# Lattice parameter a and density of crystals with the spinel structure that contain tellurium

For 6 crystals with the spinel structure that contain tellurium, the lattice parameter a and density were calculated with PBE in VASP and are given in the table.

```
crystal,a (Å),density (g/cm³)
ZnCo2Te4,10.96,6.99
LiMn2Te4,11.45,5.55
Co2CuTe4,10.76,7.37
Mn2ZnTe4,11.52,5.96
Al2CdTe4,11.90,5.34
ZnCr2Te4,11.43,6.04
```

In general, the lattice parameter a is smaller where the density is higher. Mn2ZnTe4 has a higher density than LiMn2Te4, 5.96 g/cm³ against 5.55 g/cm³. Its lattice parameter a is nevertheless larger, 11.52 Å against 11.45 Å.